### Crystals of space group Cmmm that contain cobalt: degree of spin polarisation near the Fermi level, maximum atomic spin moment and density of states near the Fermi level from calculation

For each of 8 crystals of space group Cmmm that contain cobalt, the following table gives the degree of spin polarisation near the Fermi level, maximum atomic spin moment and density of states near the Fermi level as calculated with WC in FLEUR. All crystal structures were relaxed beforehand with PBE.

| crystal | degree of spin polarisation (%) | max. spin moment of an atom (μB) | DOS within 0.2 eV of the Fermi level (states/eV per atom) |
|---|---|---|---|
| CoAg | 73.99 | 1.858 | 1.1 |
| Fe4Co3Pd | 70.02 | 2.831 | 1.0 |
| Fe4Co3Ni | 69.79 | 2.769 | 1.0 |
| Fe4Co3Pt | 68.97 | 2.825 | 1.0 |
| Co3Rh | 54.88 | 1.886 | 1.3 |
| Co3Ru | 25.13 | 1.681 | 1.6 |
| CoRu | 20.58 | 1.715 | 1.6 |
| Fe3Co | 10.20 | 2.541 | 0.8 |

In most cases, a higher density of states near the Fermi level goes together with a smaller maximum atomic spin moment. This does not hold for Fe4Co3Pd compared with Fe3Co. With a higher density of states near the Fermi level, 1.0 states/eV per atom versus 0.8 states/eV per atom, Fe4Co3Pd nonetheless has a larger maximum atomic spin moment, 2.831 μB versus 2.541 μB. Splitting the table into the 4 crystals that contain iron and the rest gives mean values of density of states near the Fermi level of 0.9 states/eV per atom and 1.4 states/eV per atom, respectively.